Table of formation energy, minimum direct gap and effective hole mass for crystals that contain tellurium

Calculations with r2SCAN+D3(BJ), carried out in VASP 6.6.1, yielded the formation energy, minimum direct gap and effective hole mass of the 15 crystals that contain tellurium shown in the table. The mean atomic mass is not a result of the calculations but follows from the chemical formula.

```json
[
  {"crystal": "BiSb3Te5Se", "structure": "R3m", "mean atomic mass (u)": 129, "formation energy (eV/atom)": -0.20, "minimum direct gap (eV)": 0.30, "hole mass (mₑ)": 0.112},
  {"crystal": "Sb6Te7Se2", "structure": "C2/m", "mean atomic mass (u)": 119, "formation energy (eV/atom)": -0.15, "minimum direct gap (eV)": 0.34, "hole mass (mₑ)": 0.112},
  {"crystal": "Bi4Sb2Te9", "structure": "C2/m", "mean atomic mass (u)": 149, "formation energy (eV/atom)": -0.22, "minimum direct gap (eV)": 0.59, "hole mass (mₑ)": 0.186},
  {"crystal": "GaIn3TeSe3", "structure": "Pm", "mean atomic mass (u)": 97, "formation energy (eV/atom)": -0.58, "minimum direct gap (eV)": 0.66, "hole mass (mₑ)": 0.217},
  {"crystal": "Bi4Te3O3", "structure": "R3m", "mean atomic mass (u)": 127, "formation energy (eV/atom)": -0.56, "minimum direct gap (eV)": 1.00, "hole mass (mₑ)": 0.253},
  {"crystal": "In6TeSe2S3", "structure": "Cm", "mean atomic mass (u)": 89, "formation energy (eV/atom)": -0.66, "minimum direct gap (eV)": 0.97, "hole mass (mₑ)": 0.282},
  {"crystal": "Ga4TeSe3", "structure": "Cm", "mean atomic mass (u)": 80, "formation energy (eV/atom)": -0.60, "minimum direct gap (eV)": 1.13, "hole mass (mₑ)": 0.299},
  {"crystal": "Al8Te3Se3S2", "structure": "Pm", "mean atomic mass (u)": 56, "formation energy (eV/atom)": -0.68, "minimum direct gap (eV)": 1.26, "hole mass (mₑ)": 0.339},
  {"crystal": "In4TeSeS2", "structure": "P3m1", "mean atomic mass (u)": 91, "formation energy (eV/atom)": -0.62, "minimum direct gap (eV)": 0.61, "hole mass (mₑ)": 0.351},
  {"crystal": "GaTe", "structure": "C2/m", "mean atomic mass (u)": 99, "formation energy (eV/atom)": -0.42, "minimum direct gap (eV)": 1.31, "hole mass (mₑ)": 0.372},
  {"crystal": "GaBiTeSe2", "structure": "R3m", "mean atomic mass (u)": 113, "formation energy (eV/atom)": -0.35, "minimum direct gap (eV)": 1.03, "hole mass (mₑ)": 0.424},
  {"crystal": "Mo4TeSe4S3", "structure": "Cm", "mean atomic mass (u)": 77, "formation energy (eV/atom)": -0.79, "minimum direct gap (eV)": 1.14, "hole mass (mₑ)": 0.996},
  {"crystal": "TeBr2", "structure": "rutile", "mean atomic mass (u)": 96, "formation energy (eV/atom)": -0.32, "minimum direct gap (eV)": 1.01, "hole mass (mₑ)": 1.065},
  {"crystal": "Mo2TeSe2S", "structure": "P2_1/m", "mean atomic mass (u)": 85, "formation energy (eV/atom)": -0.70, "minimum direct gap (eV)": 1.37, "hole mass (mₑ)": 1.113},
  {"crystal": "MoTeSe", "structure": "Pnma", "mean atomic mass (u)": 101, "formation energy (eV/atom)": -0.51, "minimum direct gap (eV)": 1.15, "hole mass (mₑ)": 1.203}
]
```

Crystals that contain molybdenum, 3 in number, average 1.104 mₑ in effective hole mass, while the remaining crystals average 0.334 mₑ. A general tendency is observed for the effective hole mass and the minimum direct gap to rise together. The tendency is not followed by TeBr2 and Al8Te3Se3S2. Although the effective hole mass of TeBr2 is larger (1.065 mₑ against 0.339 mₑ), its minimum direct gap is smaller than that of Al8Te3Se3S2 (1.01 eV against 1.26 eV). A further exception is formed by In4TeSeS2 and Bi4Te3O3: In4TeSeS2 has the larger effective hole mass of the two (0.351 mₑ against 0.253 mₑ), yet its minimum direct gap is smaller than that of Bi4Te3O3 (0.61 eV against 1.00 eV).

Whether each of these crystals can actually be made is not established by such calculations. Some of them are known only on paper.